# A look at band gap and effective hole mass in crystals that contain zirconium

What follows are the calculated band gap and effective hole mass of 8 crystals that contain zirconium. The method was TPSS, and the program was VASP 6.6.1. A separate method, r2SCAN, was used to relax the structures first.

| crystal | structure | band gap (eV) | hole mass (mₑ) |
|---|---|---|---|
| ZrHfO4 | R-3m | 3.583 | 0.71 |
| ZrAl2PbO6 | R32 | 2.158 | 1.24 |
| ZrHfSi2O8 | P2 | 3.441 | 1.42 |
| ZrHfGe2O8 | P2 | 3.305 | 1.59 |
| KYZr2O6 | P4/mmm | 2.851 | 1.59 |
| Zr3TiO8 | Pmm2 | 2.762 | 1.60 |
| ZrHfTi2O8 | P2 | 2.817 | 1.68 |
| KScZr2O6 | Amm2 | 3.563 | 1.80 |

The effective hole mass spans a range from 0.71 mₑ for ZrHfO4 to 1.80 mₑ for KScZr2O6. In this table, the effective hole mass and the band gap show no clear relation.